We calculated the maximum atomic spin moment and gap between filled and empty levels of 8 point defects in crystals that contain barium with HSE06 in VASP, and the table summarizes the results. All structures used here were first relaxed with PBEsol.

| crystal | crystal structure | defect | max. spin moment of an atom (μB) | gap between filled and empty levels (eV) |
|---|---|---|---|---|
| BaZrO3 | cubic perovskite | V-doped, cell of 40 atoms | 0.975 | 2.9 |
| Ba2MnMoO6 | Fm-3m | 16.7% N | 3.700 | 2.1 |
| BaNiO3 | P6_3mc | Ag-doped, cell of 30 atoms | 0.262 | 0.9 |
| BaS | I4/mmm | 6.25% Sb, +1% biaxial strain in the (001) plane | 0.328 | 0.6 |
| BaSrTi2O6 | I4mm | 16.7% N | 0.566 | 0.3 |
| BaTi2PbO6 | Pmm2 | 16.7% N | 0.563 | 0.3 |
| Ba2H3NO6 | P-62m | Na-doped, cell of 24 atoms | 0.180 | 0.0 |
| Ba2HfTiO6 | Fm-3m | Ba vacancy, cell of 29 atoms | 0.002 | 0.0 |

Crystals with a larger gap between filled and empty levels mostly have a larger maximum atomic spin moment as well, though this is a tendency and not a strict rule. Compare Ag-doped BaNiO3 with BaSrTi2O6 with 16.7% N. Although Ag-doped BaNiO3 has the larger gap between filled and empty levels (0.9 eV versus 0.3 eV), its maximum atomic spin moment of 0.262 μB is smaller than the 0.566 μB of BaSrTi2O6 with 16.7% N. Of all the crystals listed, Ba2MnMoO6 with 16.7% N has the largest maximum atomic spin moment, at 3.700 μB. The smallest value belongs to the Ba vacancy in Ba2HfTiO6, at 0.002 μB.